### Computed shear modulus, Poisson's ratio and mean nearest-neighbour distance in crystals of space group P-6m2

For 15 crystals of space group P-6m2, the shear modulus, Poisson's ratio and mean nearest-neighbour distance were calculated with PBEsol, using the unnamed plane-wave code. The values are collected below.

```
crystal    shear modulus (GPa)  Poisson's ratio  mean nearest-neighbour distance (Å)
BaAlGe                    36.3           0.1963                                2.855
Ti2Ta2VN5                209.9           0.2304                                2.133
NbAlWC                   130.5           0.2384                                2.298
Ta2W3C5                  230.7           0.2389                                2.196
HfTaNb2N4                202.4           0.2445                                2.193
Nb4MoC2N3                203.1           0.2469                                2.203
Ta3WN4                   227.3           0.2471                                2.200
VW2N3                    219.6           0.2599                                2.125
La2HS2F                   51.7           0.2612                                2.570
Zr2TiNbN4                153.3           0.2719                                2.188
W3MoN4                   169.8           0.3121                                2.170
YMg                       15.2           0.3168                                3.306
HfMo3N4                  136.2           0.3217                                2.142
Co3Ge2                    74.2           0.3272                                2.304
Y5GaN6                    43.5           0.3568                                2.249
```

In most cases a crystal whose shear modulus is higher than another's has a mean nearest-neighbour distance that is smaller. One case against the tendency: Ta3WN4 has a shear modulus of 227.3 GPa and HfMo3N4 one of 136.2 GPa, but the mean nearest-neighbour distance of Ta3WN4 (2.200 Å) is larger than that of HfMo3N4 (2.142 Å). The mean nearest-neighbour distance ranges from 2.125 Å for VW2N3 up to 3.306 Å for YMg.